Computed mean nearest-neighbour distance and surface energy of films with (001) faces

Here I collect 6 films with (001) faces and give their mean nearest-neighbour distance and surface energy, each calculated with SevenNet-l3i5 using SevenNet 0.13.0.

```
crystal         crystal structure    film  mean nearest-neighbour distance (Å)  surface energy (J/m²)
ZrNb(001)                  P2_1/m  17.0 Å                               2.7947                   1.54
PdPtTe4(001)               P2_1/c   9.9 Å                               2.7222                   0.14
WSi2(001)                  I4/mmm   7.8 Å                               2.6615                   1.88
Ta3Si2Ge4(001)               C222  20.0 Å                               2.6290                   1.33
VF2(001)                   rutile   8.2 Å                               2.0654                   1.03
GeO2(001)                P4_32_12   9.1 Å                               1.7318                   1.36
```

Knowing the surface energy of a crystal in this table tells me little about its mean nearest-neighbour distance. I find the highest surface energy for WSi2(001), 1.88 J/m², and the lowest for PdPtTe4(001), 0.14 J/m².